The following table holds 7 crystals of space group Pnma together with their band gap and density, all calculated by me with LDA in CP2K.

| crystal | band gap (eV) | density (g/cm³) |
|---|---|---|
| GaPO4 | 3.8 | 4.418 |
| NiSi | 0.0 | 6.286 |
| CoB | 0.0 | 7.894 |
| CrB | 0.0 | 6.546 |
| MgTiO3 | 2.5 | 4.150 |
| AlPO4 | 5.7 | 3.509 |
| InPO4 | 3.0 | 4.788 |

I find the highest density for CoB (7.894 g/cm³) and the lowest for AlPO4 (3.509 g/cm³). Crystals with a larger band gap mostly have a lower density. One counterexample is GaPO4 compared with MgTiO3. Its band gap is larger (3.8 eV versus 2.5 eV), while its density is higher (4.418 g/cm³ versus 4.150 g/cm³).

LDA usually underestimates band gaps compared with measurement.